Computed Young's modulus and transverse speed of sound across crystals that contain copper

Below are the calculated Young's modulus and transverse speed of sound of 8 crystals that contain copper. All values were obtained with PET-MAD-S 1.6 in UPET 0.3.1. Calculations of this kind say nothing about whether each of these crystals can be prepared. Several are hypothetical.

\begin{tabular}{lrrr}
\hline
crystal & structure & Young's modulus (GPa) & transverse speed of sound (km/s) \\
\hline
InCuSn & I4/mmm & 50.96 & 1.55 \\
CuAuSn & R-3m & 51.13 & 1.29 \\
CuAgPdSn & Pmn2\_1 & 67.36 & 1.54 \\
LuCuHgAs2 & P3m1 & 74.57 & 1.78 \\
ZnCu2SiSe3S & P1 & 79.04 & 2.45 \\
Al3Cu3Ag & R3m & 120.05 & 2.69 \\
InCu7 & Fm-3m & 140.48 & 2.42 \\
CuIr3 & Cu3Au type & 288.61 & 2.38 \\
\hline
\end{tabular}

The Young's modulus and the transverse speed of sound generally rise together across the table. The tendency does not hold for CuIr3 and ZnCu2SiSe3S. The Young's modulus of CuIr3 is higher, 288.61 GPa against 79.04 GPa, but its transverse speed of sound, 2.38 km/s, is lower than that of ZnCu2SiSe3S, 2.45 km/s. The 3 crystals that contain tin have a mean Young's modulus of 56.48 GPa, the others one of 140.55 GPa.